## Distance to the site's neighbours, density of states near the Fermi level and change in volume per atom of point defects in crystals that contain silicon

Listed below are the distance to the site's neighbours, density of states near the Fermi level and change in volume per atom of 13 point defects in crystals that contain silicon. All values were calculated with r2SCAN using VASP.

\begin{tabular}{lrrrrr}
\hline
crystal & crystal structure & defect & mean distance to neighbours (Å) & DOS within 0.4 eV of the Fermi level (states/eV per atom) & change in volume (\%) \\
\hline
TaSi3C4 & P3m1 & 12.5\% N & 2.042 & 0.184 & -1.13 \\
Si4GeC3 & P-43m & 8.33\% N & 1.983 & 0.048 & -0.65 \\
Ir2Si3 & P-3m1 & Al-doped, cell of 30 atoms & 2.548 & 0.174 & 0.15 \\
SiGeSn & P3m1 & Sb-doped, cell of 24 atoms & 2.629 & 0.202 & 0.38 \\
Ti7Nb3Si6 & P-62m & 7.14\% Ta & 2.633 & 0.782 & 0.43 \\
YRu2Si2 & I4/mmm & Ge-doped, cell of 25 atoms & 2.454 & 0.463 & 0.64 \\
TaSiC2 & P3m1 & 8.33\% In & 2.220 & 0.213 & 0.66 \\
HfTi3Si4 & Pm & 6.25\% Al & 2.650 & 0.377 & 0.77 \\
NiSi & P2\_13 & 25\% Ga & 2.435 & 0.294 & 1.81 \\
W2Mo2Si5Ge3 & Amm2 & 16.7\% Sn & 2.776 & 0.260 & 2.77 \\
TiNb2MoSi8 & C222 & In-doped, cell of 24 atoms & 2.898 & 0.353 & 2.81 \\
Si5C & P2/m & O-doped, cell of 24 atoms & 1.476 & 0.065 & 4.49 \\
TiSi & Pnma & 25\% Sb & 2.769 & 0.502 & 9.52 \\
\hline
\end{tabular}

Crystals with a higher density of states near the Fermi level tend to have a larger distance to the site's neighbours as well. An exception is Ti7Nb3Si6 with 7.14% Ta: its density of states near the Fermi level is higher than that of In-doped TiNb2MoSi8 (0.782 states/eV per atom against 0.353 states/eV per atom), yet its distance to the site's neighbours is smaller (2.633 Å against 2.898 Å). Ge-doped YRu2Si2 is also an exception. Although a higher density of states near the Fermi level is recorded for Ge-doped YRu2Si2 than for W2Mo2Si5Ge3 with 16.7% Sn (0.463 states/eV per atom vs. 0.260 states/eV per atom), a smaller distance to the site's neighbours is obtained for it (2.454 Å vs. 2.776 Å). The highest density of states near the Fermi level in the table is found for Ti7Nb3Si6 with 7.14% Ta (0.782 states/eV per atom), the lowest for Si4GeC3 with 8.33% N (0.048 states/eV per atom).